# Listing of Young's modulus, Poisson's ratio, transverse speed of sound and band gap for crystals of four elements

The Young's modulus, Poisson's ratio, transverse speed of sound and band gap of 6 crystals of four elements follow, all computed in Quantum ESPRESSO with vdW-DF3-opt2.

\begin{tabular}{lrrrrr}
\hline
crystal & structure & Young's modulus (GPa) & Poisson's ratio & transverse speed of sound (km/s) & band gap (eV) \\
\hline
BaCaLi2Bi2 & P-3m1 & 61.91 & 0.182 & 2.116 & 0.183 \\
BaCaLi2Sb2 & P-3m1 & 68.81 & 0.184 & 2.569 & 0.304 \\
Ti2NiPtGe2 & P-4m2 & 184.98 & 0.302 & 2.895 & 0.326 \\
BaCaLi2As2 & P-3m1 & 79.12 & 0.195 & 2.847 & 0.569 \\
Al2GaAg3S6 & P31m & 78.47 & 0.332 & 2.482 & 1.265 \\
Ca2AuBrO2 & R-3m & 59.84 & 0.341 & 2.016 & 2.867 \\
\hline
\end{tabular}

Of all entries, Ca2AuBrO2 shows the lowest transverse speed of sound, 2.016 km/s, and Ti2NiPtGe2 the highest transverse speed of sound, 2.895 km/s. Crystals with a higher Young's modulus tend to have a higher transverse speed of sound as well. Not every pair follows the rule. The Young's modulus of Al2GaAg3S6 is higher than that of BaCaLi2Sb2, 78.47 GPa against 68.81 GPa, yet its transverse speed of sound, 2.482 km/s, is lower than that of BaCaLi2Sb2, 2.569 km/s. Going down the group, each step reduces the transverse speed of sound: BaCaLi2As2 2.847 km/s, BaCaLi2Sb2 2.569 km/s, BaCaLi2Bi2 2.116 km/s.